For 11 crystals that contain bromine, we calculated the formation energy and band gap. The calculations used PBEsol and were carried out in CP2K 2026.2. The mean atomic mass is not a computed result. It follows directly from each formula.

| crystal | formation energy (eV/atom) | mean atomic mass (u) | band gap (eV) |
|---|---|---|---|
| LiMgHBr2 (P2/m) | −1.098 | 38 | 3.52 |
| Ca2BrN (R-3m) | −1.567 | 44 | 2.61 |
| Ni2BrN (P-6m2) | 0.393 | 53 | 0.00 |
| Ni2PBr (P-6m2) | −0.250 | 57 | 0.00 |
| NbMoBr2N2 (P-6m2) | −0.114 | 63 | 0.00 |
| TaCu2BrN2 (P-6m2) | −0.244 | 69 | 0.00 |
| Cs2TeBrCl5 (I4mm) | −1.380 | 72 | 2.32 |
| Ni2SbBr (P-6m2) | −0.006 | 80 | 0.00 |
| RbCdBr3 (cubic perovskite) | −1.377 | 88 | 0.59 |
| CsBaBr3 (Pnma) | −2.226 | 102 | 4.15 |
| Cs4CdPb3Br12 (Im-3m) | −1.460 | 111 | 1.53 |

The 3 crystals that contain nickel have a mean band gap of 0.00 eV. The others average 1.84 eV. Crystals with a larger band gap tend to have a lower formation energy. LiMgHBr2 and Cs4CdPb3Br12 go against this tendency. LiMgHBr2 has the larger band gap, 3.52 eV against 1.53 eV. Yet its formation energy is higher, −1.098 eV/atom against −1.460 eV/atom.